### Computed values of Fermi velocity, maximum atomic spin moment, mean nearest-neighbour distance and degree of spin polarisation near the Fermi level for crystals with the Heusler structure

Calculated values of Fermi velocity, maximum atomic spin moment, mean nearest-neighbour distance and degree of spin polarisation near the Fermi level are given below for 11 crystals with the Heusler structure. All were obtained with WC using GPAW 26.7.0.

| crystal | mean Fermi velocity (×10⁵ m/s) | max. spin moment of an atom (μB) | mean nearest-neighbour distance (Å) | degree of spin polarisation (%) |
|---|---|---|---|---|
| CrAlFe2 | 1.171 | 0.85 | 2.4340 | 81 |
| MnFe2Si | 1.285 | 2.35 | 2.4021 | 98 |
| VFe2Si | 1.620 | 0.45 | 2.4188 | 81 |
| AlFe2Mo | 1.833 | 0.43 | 2.5130 | 81 |
| TiAlFe2 | 2.121 | 0.57 | 2.5023 | 75 |
| MnGaNi2 | 4.122 | 3.19 | 2.4826 | 31 |
| MnNi2Sn | 4.377 | 3.36 | 2.5848 | 28 |
| MnNi2Sb | 4.612 | 3.38 | 2.5879 | 8 |
| MnInNi2 | 4.681 | 3.37 | 2.5834 | 33 |
| MnGaPt2 | 6.104 | 3.58 | 2.6652 | 17 |
| MnGaPd2 | 6.298 | 3.65 | 2.6479 | 20 |

Where the mean nearest-neighbour distance is larger, the Fermi velocity is, as a rule, higher too. An exception is formed by AlFe2Mo and MnGaNi2: the mean nearest-neighbour distance of AlFe2Mo (2.5130 Å) is larger than that of MnGaNi2 (2.4826 Å), yet its Fermi velocity (1.833 ×10⁵ m/s) is lower than that of MnGaNi2 (4.122 ×10⁵ m/s). When one element is replaced by its heavier group homologues, as in MnGaNi2 2.4826 Å, MnGaPd2 2.6479 Å, MnGaPt2 2.6652 Å, the mean nearest-neighbour distance is found to increase at each step. Of all entries, the mean nearest-neighbour distance is largest for MnGaPt2 (2.6652 Å) and smallest for MnFe2Si (2.4021 Å).